# A look at longitudinal speed of sound, Poisson's ratio and Young's modulus in crystals of space group P4/mmm

The table below gathers 17 crystals of space group P4/mmm and gives their longitudinal speed of sound, Poisson's ratio and Young's modulus, all calculated with PET-OMAD-S in UPET.

```
crystal	longitudinal speed of sound (km/s)	Poisson's ratio	Young's modulus (GPa)
WMo3	5.630	0.3344	267.2
CaSnBi2	2.782	0.3641	37.9
CdCu2Ag	4.112	0.3576	100.0
WMoO6	8.239	0.2748	305.8
BaSrCl4	3.860	0.3512	31.7
PdRu	5.905	0.2905	329.5
CaPb	2.784	0.2526	46.0
BaSrHf2O6	6.079	0.2487	247.7
Zr3Pd5	4.554	0.3758	110.9
TaPt	4.490	0.2814	309.5
CuRe	4.638	0.3875	173.4
Al2NiCu	5.808	0.3421	129.6
TiTaW2	4.125	0.4030	119.6
CsPbICl2	2.546	0.3548	17.8
TiTa4Mo5	4.472	0.4028	117.7
TiVC2	9.355	0.2245	419.1
Y2SbP	4.964	0.2553	109.5
```

CsPbICl2 has the lowest Young's modulus in the table (17.8 GPa), and TiVC2 the highest (419.1 GPa). There is a general trend linking the two properties. Crystals whose Young's modulus is higher mostly have a longitudinal speed of sound that is higher too. Not every crystal follows suit. Although TaPt exceeds Al2NiCu in Young's modulus, with 309.5 GPa against 129.6 GPa, its longitudinal speed of sound of 4.490 km/s is lower than that of Al2NiCu, which is 5.808 km/s. The same kind of departure appears for TiTaW2 and Y2SbP. Here TiTaW2 is the crystal with the higher Young's modulus, at 119.6 GPa rather than 109.5 GPa, but its longitudinal speed of sound, 4.125 km/s, is lower than the 4.964 km/s of Y2SbP. A near tie in Young's modulus (305.8 GPa for WMoO6, 309.5 GPa for TaPt) does not carry over to the longitudinal speed of sound, which is 8.239 km/s for WMoO6 and 4.490 km/s for TaPt.